## The effective electron mass, mean nearest-neighbour distance and minimum direct gap of crystals that contain indium

None of the numbers below were measured. The effective electron mass, mean nearest-neighbour distance and minimum direct gap of these 9 crystals that contain indium were calculated with rSCAN in VASP 6.6.1. Mean atomic masses need no calculations of this kind, since the formula fixes them.

<table>
<tr><th>crystal</th><th>structure</th><th>electron mass (mₑ)</th><th>mean nearest-neighbour distance (Å)</th><th>minimum direct gap (eV)</th><th>mean atomic mass (u)</th></tr>
<tr><td>AlInO3</td><td>C2/m</td><td>0.29</td><td>1.921</td><td>2.9</td><td>38</td></tr>
<tr><td>Al3InAs4</td><td>R3m</td><td>0.32</td><td>2.472</td><td>1.5</td><td>62</td></tr>
<tr><td>Rb2NaInF6</td><td>Fm-3m</td><td>0.58</td><td>2.288</td><td>6.4</td><td>42</td></tr>
<tr><td>Al2GaInP4</td><td>R3m</td><td>0.36</td><td>2.381</td><td>1.7</td><td>45</td></tr>
<tr><td>AlIn2N3</td><td>P3m1</td><td>0.12</td><td>2.015</td><td>0.7</td><td>50</td></tr>
<tr><td>In4AsP3</td><td>Cm</td><td>0.06</td><td>2.565</td><td>0.8</td><td>78</td></tr>
<tr><td>AlGaIn2N4</td><td>Pm</td><td>0.14</td><td>1.962</td><td>1.1</td><td>48</td></tr>
<tr><td>ScIn2N3</td><td>P3m1</td><td>0.17</td><td>2.130</td><td>1.0</td><td>53</td></tr>
<tr><td>Al3InSbP3</td><td>Pmm2</td><td>0.30</td><td>2.447</td><td>1.2</td><td>51</td></tr>
</table>

There is a clear tendency here for a larger minimum direct gap to come with a larger effective electron mass. The trend does not hold for AlInO3 and Al3InAs4. With 2.9 eV against 1.5 eV, AlInO3 is the one whose minimum direct gap is larger, but its effective electron mass is smaller (0.29 mₑ against 0.32 mₑ). Rb2NaInF6 has the largest effective electron mass in the table, at 0.58 mₑ, and In4AsP3 the smallest, at 0.06 mₑ.